This table gives calculated band gap and effective electron mass for 6 crystals that contain strontium. The method is PBEsol, and the program is Quantum ESPRESSO. Before these calculations, all structures were relaxed with a different method, r2SCAN. The mean atomic mass is not a calculated result. It follows directly from the formula.

```
crystal       structure  mean atomic mass (u)  band gap (eV)  electron mass (mₑ)
SrCaC2O6         Pmc2_1                    25          4.791                1.04
Sr2CaMgC4O12         Pm                    24          4.501                1.97
SrMgC2O6         Pmc2_1                    23          4.299                1.42
SrHfO3           I4/mcm                    63          4.133                0.61
BaSrHf2O6         I-42m                    68          3.920                0.59
Sr2ZrHfO6        P2_1/c                    54          3.851                0.67
```

There is a tendency for the effective electron mass to be larger in crystals whose band gap is larger. Compare SrCaC2O6 with Sr2CaMgC4O12: a larger band gap for SrCaC2O6 (4.791 eV against 4.501 eV) comes with a smaller effective electron mass (1.04 mₑ against 1.97 mₑ). The 3 crystals that contain carbon have a mean band gap of 4.530 eV, the others one of 3.968 eV.